Computed density of states near the Fermi level and maximum atomic spin moment of point defects in crystals that contain arsenic

This table holds the density of states near the Fermi level and maximum atomic spin moment that I calculated for 9 point defects in crystals that contain arsenic. The calculations were done with r2SCAN in the unnamed code. Before these calculations, I had relaxed the crystal structures with PBE.

| crystal | crystal structure | defect | DOS within 0.4 eV of the Fermi level (states/eV per atom) | max. spin moment of an atom (μB) |
|---|---|---|---|---|
| MnCuAs | Pnma | Cu-on-As antisite, cell of 24 atoms | 0.40 | 4.1 |
| KMn2As2 | I4/mmm | Cu-doped, cell of 25 atoms | 0.46 | 3.7 |
| CrNiAs | P-62m | Ga-doped, cell of 27 atoms | 0.42 | 3.3 |
| Fe4AsP | P4mm | 25% Zn | 0.78 | 2.7 |
| FeMoAs2 | Pmn2_1 | 25% W | 0.52 | 2.4 |
| AlFe6AsN2 | I-42m | Al-on-Fe antisite (13-fold site), cell of 40 atoms | 0.68 | 2.0 |
| FeReAs | P-62m | Sn-doped, cell of 27 atoms | 0.77 | 1.7 |
| Ca3VAs2C | P-6m2 | As-on-C antisite, cell of 28 atoms | 0.56 | 1.6 |
| Cu2As2O7 | C2 | 25% Ag | 0.04 | 0.7 |

I see no clear relation between the maximum atomic spin moment and the density of states near the Fermi level in this table. For the 4 crystals that contain iron, the density of states near the Fermi level averages 0.69 states/eV per atom. For all other crystals in the table it averages 0.38 states/eV per atom.